This brief covers 6 crystals that contain silicon. Their elastic constant C11, density and elastic constant C13 were calculated with PET-OMat-S, run in UPET.

| crystal | C11 (GPa) | density (g/cm³) | C13 (GPa) |
|---|---|---|---|
| ZnSiSb2 (I-42d) | 78 | 4.935 | 36 |
| Ir2SiGe (P4/mmm) | 336 | 13.937 | 59 |
| VW2MoSi8 (P4/mmm) | 338 | 7.604 | 100 |
| Zr2Si3GeN8 (R-3m) | 320 | 5.067 | 136 |
| Ta6VSiC4 (P-6m2) | 376 | 12.787 | 163 |
| ZrSi5N8 (I-4) | 278 | 3.795 | 172 |

The elastic constant C11 and the density broadly move together: crystals with a higher elastic constant C11 generally have a higher density. VW2MoSi8 and Ir2SiGe run against this: VW2MoSi8 has the higher elastic constant C11 (338 GPa against 336 GPa), yet its density is lower, 7.604 g/cm³ against 13.937 g/cm³. Values of density range from 3.795 g/cm³ for ZrSi5N8 to 13.937 g/cm³ for Ir2SiGe. The elastic constant C11 is almost equal for Ir2SiGe and VW2MoSi8, at 336 GPa and 338 GPa, yet their density differs clearly, 13.937 g/cm³ against 7.604 g/cm³.